The table below lists the densities of states near the Fermi level of 12 crystals of space group I4_1/amd, calculated at the r2SCAN level with VASP. The crystal structures were relaxed beforehand with PBE. Mean atomic masses are taken from the formulae rather than from the calculations.

<table>
<tr><th>crystal</th><th>mean atomic mass (u)</th><th>DOS within 0.2 eV of the Fermi level (states/eV per atom)</th></tr>
<tr><td>LiNiO2</td><td>24.41</td><td>0.286</td></tr>
<tr><td>VO2</td><td>27.65</td><td>0.576</td></tr>
<tr><td>TiAl</td><td>37.42</td><td>0.486</td></tr>
<tr><td>NbO2</td><td>41.63</td><td>0.246</td></tr>
<tr><td>PdO2</td><td>46.14</td><td>0.427</td></tr>
<tr><td>SrSi2</td><td>47.93</td><td>0.288</td></tr>
<tr><td>PdS2</td><td>56.85</td><td>0.613</td></tr>
<tr><td>NbAl</td><td>59.94</td><td>0.529</td></tr>
<tr><td>AlAg</td><td>67.43</td><td>0.337</td></tr>
<tr><td>AlSb</td><td>74.37</td><td>0.480</td></tr>
<tr><td>ZrHfN2</td><td>74.43</td><td>0.300</td></tr>
<tr><td>Sn</td><td>118.71</td><td>0.458</td></tr>
</table>

In this table there is no clear relationship between mean atomic mass and density of states near the Fermi level. PdS2 shows the highest density of states near the Fermi level in the table, at 0.613 states/eV per atom, whilst NbO2 shows the lowest, at 0.246 states/eV per atom. A similar mean atomic mass does not guarantee a similar density of states near the Fermi level. AlSb (74.37 u) and ZrHfN2 (74.43 u) have densities of states near the Fermi level of 0.480 states/eV per atom and 0.300 states/eV per atom respectively.